Computed values of mean nearest-neighbour distance, formation energy and effective electron mass for crystals of space group Cm

The table below contains 11 crystals of space group Cm, together with their mean nearest-neighbour distance, formation energy and effective electron mass as calculated in SIESTA 5.4.2 with PBE.

```
crystal	mean nearest-neighbour distance (Å)	formation energy (eV/atom)	electron mass (mₑ)
TaAl2SbO8	1.88	-2.37	0.550
Y2SiGeO7	1.81	-2.94	0.493
Mg2SiGeO6	1.77	-2.50	0.409
LiCu2Ag2Cl5	2.41	-0.82	0.384
ScAl2In3N6	2.01	-0.74	0.176
MgZn3CdO5	2.02	-1.63	0.167
Al3Ga2InP6	2.41	-0.49	0.163
GaIn3O6	2.02	-1.57	0.162
MgZnCd2O4	2.06	-1.53	0.136
Al4GaIn2As6P	2.49	-0.42	0.070
Al3GaSb3As	2.61	-0.23	0.046
```

Of all crystals listed, Al3GaSb3As has the largest mean nearest-neighbour distance (2.61 Å), while Mg2SiGeO6 has the smallest (1.77 Å). Crystals with a larger mean nearest-neighbour distance tend to have a higher formation energy as well. An exception is found in MgZnCd2O4 and ScAl2In3N6: although the mean nearest-neighbour distance of MgZnCd2O4 is larger (2.06 Å against 2.01 Å), its formation energy is lower than that of ScAl2In3N6 (-1.53 eV/atom against -0.74 eV/atom).